### Crystals of space group Fmm2 that contain oxygen, with computed minimum direct gaps

Calculations with HSE06@PBE in GPAW 26.7.0 were carried out for 8 crystals of space group Fmm2 that contain oxygen, and the resulting minimum direct gaps are tabulated below. All structures used here had been relaxed beforehand, with r2SCAN. No calculation is needed for the mean atomic mass, which is determined by the formula of each crystal.

| crystal | mean atomic mass (u) | minimum direct gap (eV) |
|---|---|---|
| Si3CO8 | 19 | 7.242 |
| Si3GeO8 | 24 | 6.741 |
| ZrSi3O8 | 25 | 6.554 |
| HfSi3O8 | 33 | 6.549 |
| Si3SnO8 | 28 | 5.479 |
| Lu3GeN3O2 | 75 | 3.952 |
| Y3GeN3O2 | 46 | 3.749 |
| La3GeN3O2 | 63 | 3.627 |

The minimum direct gap ranges from 3.627 eV for La3GeN3O2 to 7.242 eV for Si3CO8. As a rule, though not without exceptions, the minimum direct gap is smaller for those crystals whose mean atomic mass is higher. If HfSi3O8 is compared with Si3SnO8, the tendency is seen to be reversed. The mean atomic mass of HfSi3O8 (33 u) is higher than that of Si3SnO8 (28 u), whereas its minimum direct gap (6.549 eV) is larger than that of Si3SnO8 (5.479 eV).